For 9 films with (010) faces, the electron affinity, band gap and ionisation energy given below were calculated with HSE06@PBE using GPAW. The calculations start from structures that had already been relaxed with PBE.

| crystal | crystal structure | film | electron affinity (eV) | band gap (eV) | ionisation energy (eV) |
|---|---|---|---|---|---|
| ZrHfO4(010) | – | 10 Å, O at the surface | 3.09 | 5.13 | 8.22 |
| MgZnO2(010) | Pmc2_1 | 17.0 Å | 4.09 | 3.67 | 7.77 |
| AlH3(010) | Pnnm | 11.1 Å | 3.00 | 3.93 | 6.93 |
| ZnCd2SeS2(010) | Imm2 | 8.3 Å | 4.07 | 2.31 | 6.38 |
| Cd4Te3Se(010) | Cm | 6.9 Å | 3.67 | 2.32 | 6.00 |
| Al2GaAsP2(010) | Imm2 | 11.8 Å | 3.98 | 1.76 | 5.74 |
| AlGa2As2P(010) | Imm2 | 12.0 Å | 3.88 | 1.64 | 5.52 |
| MgSn2O3(010) | P2_1/m | 6.0 Å | 2.86 | 2.40 | 5.26 |
| MgSiSb2(010) | Pna2_1 | 13.5 Å | 3.92 | 1.27 | 5.20 |

Crystals with a larger band gap generally have a higher ionisation energy as well. One departure from the trend concerns MgSn2O3(010) and ZnCd2SeS2(010). The band gap is 2.40 eV for MgSn2O3(010) and 2.31 eV for ZnCd2SeS2(010), while the ionisation energy is 5.26 eV and 6.38 eV respectively, so the ionisation energy of MgSn2O3(010) is lower.